# Calculated density, density of states near the Fermi level and mean nearest-neighbour distance for crystals that contain tantalum

Below are density, density of states near the Fermi level and mean nearest-neighbour distance of 12 crystals that contain tantalum. We calculated them with SIESTA at the vdW-DF-C09 level.

| crystal | structure | density (g/cm³) | DOS within 0.2 eV of the Fermi level (states/eV per atom) | mean nearest-neighbour distance (Å) |
|---|---|---|---|---|
| MgTa3 | Pm-3n | 13.1 | 1.34 | 2.70 |
| TaAs2 | I4/mmm | 10.9 | 0.46 | 2.77 |
| TaNbN2 | P3m1 | 9.7 | 0.25 | 1.98 |
| TaVN2 | P3m1 | 9.3 | 0.46 | 1.94 |
| BaTaO3 | cubic perovskite | 8.9 | 0.23 | 2.21 |
| TaAgP2 | R-3m | 8.6 | 0.34 | 2.60 |
| TaSeS | P6_3mc | 8.1 | 0.78 | 2.51 |
| TaS2 | CdI2 type | 7.4 | 0.48 | 2.47 |
| TaS2 | R-3m | 7.3 | 0.48 | 2.46 |
| TaSnSe4 | P2/m | 6.9 | 0.45 | 2.63 |
| TaAl3 | I4/mmm | 6.9 | 0.15 | 2.72 |
| TaS4 | P4/mcc | 5.7 | 0.22 | 2.30 |

TaAs2 has the largest mean nearest-neighbour distance here (2.77 Å). TaVN2 has the smallest (1.94 Å). Knowing the density of states near the Fermi level tells little about the mean nearest-neighbour distance here.